# Crystals of space group P4/mmm and their calculated formation energy and mean nearest-neighbour distance

The table below contains 9 crystals of space group P4/mmm, together with their formation energy and mean nearest-neighbour distance as calculated in VASP with r2SCAN. The mean atomic masses are obtained from the formulas, not from the calculations.

| crystal | formation energy (eV/atom) | mean nearest-neighbour distance (Å) | mean atomic mass (u) |
|---|---|---|---|
| CdSnPb2S4 | -0.57 | 2.9081 | 96.7 |
| NaAuCl2 | -1.00 | 2.7541 | 72.7 |
| TiTaVAl5 | -0.36 | 2.7343 | 51.8 |
| NbAl6Mo | -0.40 | 2.6921 | 43.8 |
| In2Co | 0.03 | 2.6595 | 96.2 |
| HfNbN2 | -1.51 | 2.2363 | 74.9 |
| ZrNb2N3 | -1.42 | 2.2115 | 53.2 |
| KLaTi2O6 | -3.40 | 2.1009 | 37.0 |
| La2ScAlO6 | -3.69 | 2.0724 | 44.6 |

Among these crystals, the mean nearest-neighbour distance of CdSnPb2S4 is the largest, at 2.9081 Å. That of La2ScAlO6 is the smallest, at 2.0724 Å. Crystals with a larger mean nearest-neighbour distance tend to have a higher formation energy as well.

One exception concerns CdSnPb2S4 and In2Co. The mean nearest-neighbour distance is larger for CdSnPb2S4 (2.9081 Å) than for In2Co (2.6595 Å), while the formation energy of CdSnPb2S4, at -0.57 eV/atom, is lower than that of In2Co, at 0.03 eV/atom. Similarly, NaAuCl2 and NbAl6Mo do not conform. The mean nearest-neighbour distance of NaAuCl2, 2.7541 Å, is larger than the 2.6921 Å of NbAl6Mo. Even so, the formation energy of NaAuCl2 (-1.00 eV/atom) is lower than that of NbAl6Mo (-0.40 eV/atom).